The values in this table are maximum shift of a host atom, defect formation energy and gap between filled and empty levels for 10 point defects in crystals that contain lanthanum, calculated in the unnamed code at the r2SCAN level.

```json
[
  {"crystal": "LaNiBi", "crystal structure": "half-Heusler", "defect": "Ni interstitial, cell of 25 atoms", "max. shift of a host atom (Å)": 0.08, "defect formation energy (eV)": 1.76, "gap between filled and empty levels (eV)": 0.000},
  {"crystal": "LaBi2ClO4", "crystal structure": "P4/mmm", "defect": "La-on-Bi antisite, cell of 32 atoms", "max. shift of a host atom (Å)": 0.17, "defect formation energy (eV)": -6.10, "gap between filled and empty levels (eV)": 2.229},
  {"crystal": "La4BiSb3", "crystal structure": "Pm-3m", "defect": "Bi-on-Sb antisite, cell of 32 atoms", "max. shift of a host atom (Å)": 0.02, "defect formation energy (eV)": 0.44, "gap between filled and empty levels (eV)": 0.000},
  {"crystal": "La2O3", "crystal structure": "C2/m", "defect": "La interstitial, −2.4% biaxial strain in the (10-10) plane, cell of 31 atoms", "max. shift of a host atom (Å)": 0.25, "defect formation energy (eV)": 14.73, "gap between filled and empty levels (eV)": 0.000},
  {"crystal": "La3SO3", "crystal structure": "R-3", "defect": "S vacancy, cell of 27 atoms", "max. shift of a host atom (Å)": 0.03, "defect formation energy (eV)": 5.35, "gap between filled and empty levels (eV)": 0.327},
  {"crystal": "LaBiTeO2", "crystal structure": "I4mm", "defect": "Bi-on-La antisite, cell of 25 atoms", "max. shift of a host atom (Å)": 0.06, "defect formation energy (eV)": 5.78, "gap between filled and empty levels (eV)": 1.143},
  {"crystal": "LaYO3", "crystal structure": "R32", "defect": "La-on-Y antisite, cell of 40 atoms", "max. shift of a host atom (Å)": 0.16, "defect formation energy (eV)": 0.49, "gap between filled and empty levels (eV)": 4.405},
  {"crystal": "CaLa2S4", "crystal structure": "I-42d", "defect": "La interstitial, cell of 29 atoms", "max. shift of a host atom (Å)": 2.99, "defect formation energy (eV)": 4.08, "gap between filled and empty levels (eV)": 0.000},
  {"crystal": "LaY3O6", "crystal structure": "P3m1", "defect": "La-on-Y antisite (site 3 of 3), cell of 30 atoms", "max. shift of a host atom (Å)": 0.11, "defect formation energy (eV)": 0.45, "gap between filled and empty levels (eV)": 4.554},
  {"crystal": "LiLa2FeO6", "crystal structure": "R-3", "defect": "Li interstitial, cell of 41 atoms", "max. shift of a host atom (Å)": 0.52, "defect formation energy (eV)": -0.11, "gap between filled and empty levels (eV)": 0.000}
]
```

Comparing the maximum shift of a host atom with the gap between filled and empty levels across the table, no obvious trend shows up.